Ionisation energy, electron affinity and minimum direct gap of films with (11-20) faces that contain oxygen

Here we look at 10 films with (11-20) faces that contain oxygen. The table shows their ionisation energy, electron affinity and minimum direct gap. We calculated these values with r2SCAN, using VASP. All structures had been relaxed in advance. That relaxation used PBE, a different method.

```
crystal           crystal structure                    film  ionisation energy (eV)  electron affinity (eV)  minimum direct gap (eV)
CsRbO(11-20)                      –  8 Å, Rb at the surface                   1.676                    1.10                      0.6
Al2O3(11-20)                    R3m                  10.6 Å                   7.019                    3.06                      4.1
LaLuO3(11-20)                  P3m1                   7.5 Å                   4.365                    1.02                      3.6
CsKO(11-20)                       –   8 Å, K at the surface                   1.758                    1.10                      0.7
MgZnO2(11-20)                   R3m                   4.9 Å                   5.726                    3.24                      2.6
NaLaSeO(11-20)                  R3m                   6.0 Å                   4.411                    2.17                      2.3
AlAgO2(11-20)                  R-3m                   8.7 Å                   5.431                    3.66                      1.8
LaYO3(11-20)                   P3m1                   9.5 Å                   4.274                    0.98                      3.5
Li2NbBiO6(11-20)                R-3                  10.5 Å                   7.449                    6.39                      1.2
Cs2O(11-20)                    R-3m                   4.3 Å                   1.964                    0.94                      1.0
```

Let us start with the electron affinity. Li2NbBiO6(11-20) has the largest electron affinity in the table, at 6.39 eV. Cs2O(11-20) has the smallest, at 0.94 eV. There is a tendency in the table. Crystals with a higher ionisation energy generally show a larger electron affinity. It holds for most crystals, but not necessarily for all. Take LaYO3(11-20) and CsRbO(11-20) as a counterexample. Their ionisation energy values are 4.274 eV and 1.676 eV. Their electron affinity values are 0.98 eV and 1.10 eV. So LaYO3(11-20) has the higher ionisation energy, but its electron affinity is smaller. Al2O3(11-20) and AlAgO2(11-20) give a further exception. Look first at the ionisation energy. Al2O3(11-20) has 7.019 eV, and AlAgO2(11-20) has 5.431 eV. Now look at the electron affinity. Al2O3(11-20) has 3.06 eV, and AlAgO2(11-20) has 3.66 eV. So the electron affinity of Al2O3(11-20) is smaller, even though its ionisation energy is higher. Let us compare averages. The 3 crystals that contain caesium have a mean electron affinity of 1.05 eV. The rest have a mean electron affinity of 2.93 eV.